The band gaps shown for these 8 crystals of space group R-3m that contain selenium are calculated values, obtained with r2SCAN in the unnamed plane-wave code. Unlike the other columns, the mean atomic mass comes straight from the formula rather than from the calculations.

| crystal | band gap (eV) | mean atomic mass (u) |
|---|---|---|
| Pb2TeSe | 0.88 | 155.24 |
| Bi2Te2Se | 0.73 | 150.43 |
| Bi2Se3 | 0.82 | 130.97 |
| LuCuSe2 | 1.28 | 99.11 |
| Ba2SeS | 2.43 | 96.42 |
| Ba2SeO | 2.10 | 92.41 |
| Sr2SeO | 2.38 | 67.55 |
| Ca2SeO | 2.11 | 43.78 |

Crystals with a larger band gap tend to have a lower mean atomic mass. One pair that goes against it is Ba2SeS and Ca2SeO. Although Ba2SeS has the larger band gap, 2.43 eV compared with 2.11 eV, its mean atomic mass of 96.42 u is higher than the 43.78 u of Ca2SeO. The largest band gap in the table belongs to Ba2SeS, at 2.43 eV, and the smallest band gap to Bi2Te2Se, at 0.73 eV. No simple trend in band gap appears down the group: Ca2SeO 2.11 eV, Sr2SeO 2.38 eV, Ba2SeO 2.10 eV.